### Crystals that contain boron and their maximum atomic spin moment, volume per atom and formation energy

This table covers 6 crystals that contain boron. It gives their maximum atomic spin moment, volume per atom and formation energy, calculated with PBE. The program was VASP.

| crystal | structure | max. spin moment of an atom (μB) | volume per atom (Å³) | formation energy (eV/atom) |
|---|---|---|---|---|
| TaNiB2 | Pnma | 0.0 | 9.6 | −0.64 |
| V3Re2B | P4_132 | 0.0 | 13.0 | −0.16 |
| Sc3Co5B2 | P4/mbm | 0.0 | 12.0 | −0.51 |
| Cr4Co2B | Fd-3m | 0.5 | 10.8 | 0.08 |
| Co8Ni5B4 | Cmmm | 1.1 | 9.5 | −0.07 |
| BaFe4B | Pnma | 2.5 | 14.6 | 0.23 |

There is a positive tendency. Where the formation energy is higher, the maximum atomic spin moment is mostly larger too. An exception: Cr4Co2B has a higher formation energy than Co8Ni5B4 (0.08 eV/atom against −0.07 eV/atom). Its maximum atomic spin moment is smaller all the same (0.5 μB against 1.1 μB).